**Results for crystals that contain titanium: density, volume per atom and formation energy**

For 13 crystals that contain titanium, the table shows the density, volume per atom and formation energy. These were obtained from MACE-MPA-0 calculations in MACE 0.3.16. The mean atomic mass in the table was not calculated. It is taken from the formula.

```
crystal	structure	density (g/cm³)	volume per atom (Å³)	mean atomic mass (u)	formation energy (eV/atom)
ZrHfTi2Si4	Pm	6.14	16.2	60	-0.80
HfTi4N5	Immm	7.26	10.1	44	-1.78
Ti6AlSiC4	P-6m2	4.37	12.4	33	-0.84
Ti2SiGe3	C2	6.09	15.5	57	-0.44
TiAl	Pmmm	3.73	16.6	37	-0.20
Y4HfTi2SnO14	C2/m	5.82	12.6	44	-3.35
CsTiCuN2	P-4m2	4.92	18.4	54	-0.50
Zr3Ti4MoSi8	Pmm2	5.13	15.9	49	-0.50
TiTaSi2	Immm	7.84	15.1	71	-0.39
TiNbC	R3m	6.16	13.7	51	-0.58
TiAlCoIr	Pmmm	9.99	13.5	82	-0.72
TiNbAl2Co8	R3m	7.48	12.3	56	-0.22
BaTiO3	I4/m	4.91	15.8	47	-3.09
```

Of all crystals in the table, TiAlCoIr has the highest density, at 9.99 g/cm³. The lowest density belongs to TiAl, at 3.73 g/cm³. Most crystals with a higher mean atomic mass also have a higher density. The rule is not strict. Compare CsTiCuN2 with HfTi4N5. The mean atomic mass is higher for CsTiCuN2 (54 u) than for HfTi4N5 (44 u). Still, the density of CsTiCuN2 is lower, at 4.92 g/cm³ against 7.26 g/cm³. The atoms of CsTiCuN2 occupy more space than those of HfTi4N5, at 18.4 Å³ against 10.1 Å³ per atom. This outweighs their greater mass. So CsTiCuN2 is the less dense crystal.